For 16 point defects in crystals that contain oxygen, maximum atomic spin moment, distance to the site's neighbours and change in volume per atom were computed at the PBEsol level with Quantum ESPRESSO, as listed below.

```
crystal    crystal structure                      defect  max. spin moment of an atom (μB)  mean distance to neighbours (Å)  change in volume (%)
ZrHfTi2O8               Cmm2                     6.25% P                             0.318                            2.449                 9.322
TiSiN2O                   Cc                    16.7% Cl                             0.284                            2.291                 2.266
Ga2O3                   R-3c                      25% Cd                             0.173                            2.247                 8.505
ZrHfO4                I4_1/a                     12.5% N                             0.608                            2.138                 2.568
Ti2N2O                    Cc                       25% C                             0.319                            2.134                 2.377
HfO2                  P2_1/c                      25% Cu                             0.344                            2.130                −2.802
HfSn3O8                 C222                     12.5% N                             0.692                            2.125                 1.747
Mg3B2O6                 Pnnm                    12.5% Hg                             0.429                            2.047                 4.856
SrTiO3      cubic perovskite                     8.33% N                             0.423                            1.952                 1.071
Ba2MnMoO6              Fm-3m                     16.7% N                             2.900                            1.894                 1.456
BaTiO3                   R3m  Fe-doped, cell of 35 atoms                             2.908                            1.863                −0.492
Si3GeO8                 C2/m                     6.25% N                             0.527                            1.826                 0.875
CuAuO                   Cmme  Co-doped, cell of 24 atoms                             1.752                            1.806                −0.579
GeO2                P4_12_12  Al-doped, cell of 24 atoms                             0.163                            1.751                 2.453
LaSO                    Cmce                     8.33% N                             0.302                            1.682                −1.308
Si2GeO6                   C2                       25% B                             0.182                            1.463                −5.999
```

Crystals with a larger change in volume per atom mostly have a larger distance to the site's neighbours as well. Compare Al-doped GeO2 with HfO2 with 25% Cu: change in volume per atom 2.453 % and −2.802 %, distance to the site's neighbours 1.751 Å and 2.130 Å. Here the larger change in volume per atom comes with the smaller distance to the site's neighbours.